# Crystals that contain boron: minimum optical phonon frequency and effective electron mass

The table lists minimum optical phonon frequency and effective electron mass for 17 crystals that contain boron. All values are calculated with LDA in CP2K 2026.2.

```
crystal            min. optical phonon at Γ (cm⁻¹)  electron mass (mₑ)
BAsN2 (R3m)                                  26.87                0.79
AlGaB2N4 (P-42m)                            278.03                0.53
BN (P6_3/mmc)                                35.41                0.51
InBO3 (R-3c)                                152.51                0.46
BN (Fmm2)                                   754.98                0.46
B4P3N (P-43m)                               337.27                0.43
AlBN2 (P-4m2)                               435.51                0.41
B6P (R-3m)                                  331.77                0.38
Al2GaB2As5 (Imm2)                            67.60                0.36
AlB3P2N2 (P-6m2)                             44.72                0.35
AlBSbAs (R3m)                                79.05                0.31
B5As2P3 (R3m)                               108.97                0.31
B4AsP3 (R3m)                                140.58                0.30
GaBP2 (P-6m2)                              −220.35                0.29
GaBSbAs (R3m)                                73.35                0.29
AlBSbP (P3m1)                                90.68                0.26
InBN2 (P-4m2)                               253.37                0.19
```

Of all entries, BN (Fmm2) has the highest minimum optical phonon frequency and GaBP2 the lowest minimum optical phonon frequency, with 754.98 cm⁻¹ and −220.35 cm⁻¹. Between effective electron mass and minimum optical phonon frequency there is no clear trend in these data. In this table, a negative phonon frequency stands for an imaginary one, which shows that the structure is unstable as given.